Table of formation energy and volume per atom for crystals of space group Cm

All values in the following table come from MACE-MPA-0+D3(BJ) calculations in MACE 0.3.16 and give the formation energy and volume per atom of 10 crystals of space group Cm.

\begin{tabular}{lrr}
\hline
crystal & formation energy (eV/atom) & volume per atom (Å³) \\
\hline
InBi4SbTe9 & -0.234 & 32.895 \\
Bi3SbTe5Se & -0.244 & 32.643 \\
In6TeSe2S3 & -0.496 & 29.478 \\
In8Se7S & -0.514 & 29.799 \\
In4Se3S & -0.527 & 29.391 \\
Al3GaIn2N6 & -0.854 & 12.131 \\
WMoS4 & -0.976 & 17.610 \\
Zn2Ga3InO8 & -1.871 & 11.419 \\
Hf2N2O & -2.361 & 11.681 \\
LaScTa2O8 & -3.358 & 13.476 \\
\hline
\end{tabular}

Looking at the volume per atom, the values span from 11.419 Å³ for Zn2Ga3InO8 to 32.895 Å³ for InBi4SbTe9. On the whole, the formation energy follows the volume per atom: where the volume per atom is larger, the formation energy tends to be higher too. One exception to this is LaScTa2O8, which has a larger volume per atom than Zn2Ga3InO8 (13.476 Å³ against 11.419 Å³), yet its formation energy of −3.358 eV/atom is lower than the −1.871 eV/atom of Zn2Ga3InO8. If we separate out the 3 crystals that contain oxygen, their mean volume per atom is 12.192 Å³, against 26.278 Å³ for the remainder of the table.